The table lists the gap between filled and empty levels and maximum atomic spin moment of 17 point defects in crystals that contain oxygen, all calculated with PBEsol in SIESTA 5.4.2. The crystal structures had been relaxed beforehand with a different method, HSE06.

| crystal | crystal structure | defect | gap between filled and empty levels (eV) | max. spin moment of an atom (μB) |
|---|---|---|---|---|
| HfO2 | P4_2/nmc | Bi-doped, cell of 48 atoms | 0.16 | 0.175 |
| Si2N2O | Cmc2_1 | H-doped, cell of 60 atoms | 0.79 | 0.221 |
| Li2O | Pnma | Cd-doped, cell of 48 atoms | 0.04 | 0.275 |
| CaTa4O11 | P6_322 | Zr-doped, cell of 32 atoms | 0.39 | 0.408 |
| SrLu2O4 | Cmcm | In-doped, cell of 28 atoms | 0.00 | 0.409 |
| LiNbO3 | R3c | La-doped, cell of 40 atoms | 0.46 | 0.503 |
| BaLa2PdO5 | P4/mbm | Cl-doped, cell of 36 atoms | 0.57 | 0.570 |
| AlWO4 | C2/m | B-doped, cell of 36 atoms | 0.07 | 0.617 |
| La2MgHfO6 | P2_1/c | 4.17% N | 0.43 | 0.636 |
| Na3InP2O8 | C2/m | Ge-doped, cell of 56 atoms | 0.27 | 0.639 |
| MgTa2O6 | P4_2/mnm | P-doped, cell of 36 atoms | 0.67 | 0.670 |
| Y2O3 | Ia-3 | far pair of Au dopants, cell of 40 atoms | 0.12 | 0.793 |
| Ta2O5 | Pmmn | 25% Cr | 0.59 | 0.966 |
| TiO2 | rutile | Mo-doped, cell of 48 atoms | 0.00 | 1.236 |
| ZrO2 | P2_1/c | Ru-doped, cell of 24 atoms | 0.00 | 1.400 |
| Ba2LaRuO6 | R-3 | Se-doped, cell of 30 atoms | 0.00 | 1.846 |
| LiLa2FeO6 | R-3 | 16.7% S | 0.46 | 2.433 |

Knowing the maximum atomic spin moment of one of these crystals tells us little about its gap between filled and empty levels.